I calculated the band gap, mean nearest-neighbour distance and electronic permittivity of 11 crystals that contain titanium with r2SCAN+D3(BJ). The program used was the unnamed code. The results are collected in the table.

| crystal | band gap (eV) | mean nearest-neighbour distance (Å) | electronic relative permittivity |
|---|---|---|---|
| TiGeO4 (P6_3mc) | 4.9 | 1.74 | 2.5 |
| TiO2 (Fd-3m) | 3.8 | 1.80 | 3.0 |
| Mg2TiSnO6 (R3) | 3.8 | 1.97 | 4.0 |
| La2MgTiO6 (R-3) | 3.7 | 2.05 | 4.9 |
| MgTiZnSnO6 (R3) | 3.3 | 1.95 | 4.4 |
| TiZn2SnO6 (R3) | 3.2 | 1.95 | 4.8 |
| CdTiO3 (R3c) | 3.1 | 1.94 | 5.7 |
| MgTiO3 (cubic perovskite) | 2.5 | 2.06 | 5.5 |
| SrMgTi2O6 (Fm-3m) | 2.4 | 2.08 | 5.6 |
| SrTiO3 (cubic perovskite) | 2.3 | 2.11 | 5.6 |
| TiO2 (rutile) | 2.2 | 1.94 | 7.0 |

Most crystals with a higher electronic permittivity show a smaller band gap. This does not have to hold for every pair. One exception can be seen when CdTiO3 is compared with SrMgTi2O6. CdTiO3 has the higher electronic permittivity, 5.7 against 5.6. But its band gap is larger, 3.1 eV against 2.4 eV. The electronic permittivity ranges from 2.5 for TiGeO4 to 7.0 for TiO2 (rutile).